### Comparison of c-axis product of resistivity and mean free path, basal-plane Drude plasma energy and density of states near the Fermi level across elemental crystals

For 10 elemental crystals, we calculated the c-axis product of resistivity and mean free path, basal-plane Drude plasma energy and density of states near the Fermi level with PBE in FLEUR, and the results are collected below. Before these calculations, all structures had been relaxed using PBEsol.

| crystal | c-axis product of resistivity and mean free path (×10⁻¹⁶ Ω m²) | basal-plane Drude plasma energy (eV) | DOS within 0.2 eV of the Fermi level (states/eV per atom) |
|---|---|---|---|
| Fe | 3.299 | 6.622 | 1.18 |
| Os | 4.313 | 8.081 | 0.59 |
| Re | 4.471 | 7.116 | 0.78 |
| Sc | 4.986 | 3.210 | 1.94 |
| Lu | 5.799 | 3.713 | 1.62 |
| Y | 6.162 | 3.469 | 1.94 |
| Ag | 8.712 | 9.056 | 0.28 |
| Zr | 9.569 | 3.953 | 1.00 |
| Ti | 9.782 | 3.925 | 1.05 |
| Hf | 11.293 | 4.176 | 0.78 |

- The basal-plane Drude plasma energy is highest for Ag and lowest for Sc, at 9.056 eV and 3.210 eV respectively.
- The basal-plane Drude plasma energy and the density of states near the Fermi level run roughly against each other in this table, in that a higher basal-plane Drude plasma energy usually comes with a lower density of states near the Fermi level.
- Comparing Fe and Zr shows an exception. The basal-plane Drude plasma energy is higher for Fe (6.622 eV) than for Zr (3.953 eV). The density of states near the Fermi level, however, is higher for Fe (1.18 states/eV per atom) than for Zr (1.00 states/eV per atom).